**Properties of films that contain antimony: electron affinity and ionisation energy**

The table below lists the electron affinity and ionisation energy of 14 films that contain antimony, calculated with HSE06@PBE in GPAW. Structural relaxation preceded the calculations and was carried out with PBE.

```
crystal              crystal structure                     film  electron affinity (eV)  ionisation energy (eV)
CaMg2Sb2(0001)                   P-3m1                   15.2 Å                    2.37                   4.264
Na3Li3Sb2(11-20)                  P3m1                    7.6 Å                    2.50                   3.733
KSbS2(001)                        C2/c                    5.9 Å                    3.17                   5.380
NaSbSeS(11-20)                     R3m                   10.2 Å                    3.46                   5.024
ZnSb(010)                         Pbca                    3.9 Å                    3.48                   4.885
Ga5SbP4(100)                      Imm2                    4.0 Å                    3.49                   5.855
Al2Ga2SbP2N(11-20)                   –    8 Å, N at the surface                    3.68                   5.686
Al2GaSb3(11-20)                   P3m1                    8.8 Å                    3.78                   5.064
AlSb(110)                  zinc blende                    8.8 Å                    3.81                   5.174
CsSbF6(11-20)                      R-3                    8.2 Å                    3.84                  11.397
Al2SbAs(11-20)                     R3m                    8.5 Å                    3.87                   5.370
Al2Ga2BiSb2P(11-20)                  –    9 Å, P at the surface                    3.92                   4.997
In3SbAs2(110)                        –  13 Å, Sb at the surface                    4.14                   4.830
GaAlSb2(11-20)                     R3m                    6.6 Å                    4.46                   5.032
```

Within this set, the ionisation energy does not follow the electron affinity in any recognizable way.